**Calculated ionisation energy and band gap for films that contain sulfur**

For 12 films that contain sulfur we have calculated the ionisation energy and band gap with HSE06, and the runs were done in VASP. The results are tabulated below. The crystal structures had been relaxed beforehand with PBEsol.

| crystal | crystal structure | film | ionisation energy (eV) | band gap (eV) |
|---|---|---|---|---|
| CdHgS2(11-20) | P3m1 | 8.3 Å | 6.503 | 2.333 |
| Mg3Hg2SeS4(11-20) | R3m | 4.1 Å | 6.377 | 2.977 |
| Zn2TeS(11-20) | P3m1 | 6.1 Å | 6.158 | 3.039 |
| Cd2TeS(11-20) | P3m1 | 6.5 Å | 6.133 | 2.643 |
| GaCuTeS(11-20) | R3m | 6.0 Å | 5.565 | 1.093 |
| KHS(110) | P2_1/m | 9.5 Å | 5.363 | 4.235 |
| Pb2TeS(11-20) | R-3m | 4.4 Å | 5.197 | 2.103 |
| PbS(110) | rock salt | 8.3 Å | 5.033 | 1.960 |
| PbSnS2(100) | C2/m | 8.2 Å | 4.821 | 1.469 |
| GeSn2Te2S(11-20) | P3m1 | 6.3 Å | 4.693 | 0.669 |
| Ge2SnS3(11-20) | P3m1 | 5.8 Å | 4.615 | 0.804 |
| Sc2CS(11-20) | P3m1 | 5.6 Å | 3.761 | 1.689 |

Ionisation energy and band gap broadly go together here: a higher ionisation energy usually comes with a larger band gap. Compare CdHgS2(11-20) and KHS(110). Although CdHgS2(11-20) has the higher ionisation energy (6.503 eV, with 5.363 eV for KHS(110)), its band gap is smaller, at 2.333 eV against 4.235 eV.